### Crystals of space group P-6m2, calculated density and Debye temperature

The table lists density and Debye temperature for 7 crystals of space group P-6m2, calculated with SevenNet-0 in SevenNet.

| crystal | density (g/cm³) | elastic Debye temperature (K) |
|---|---|---|
| Cu5Pt3 | 13.2 | 202.6 |
| Co3Pd | 9.5 | 359.9 |
| MnCo3 | 9.3 | 486.9 |
| Co2NiCu | 8.9 | 406.0 |
| Zr2V | 6.4 | 219.5 |
| Sc2GaInO6 | 5.0 | 505.4 |
| Na6BiAs | 3.0 | 151.6 |

Of all entries, Cu5Pt3 has the highest density (13.2 g/cm³) and Na6BiAs the lowest (3.0 g/cm³). Debye temperature and density are not clearly related in these data.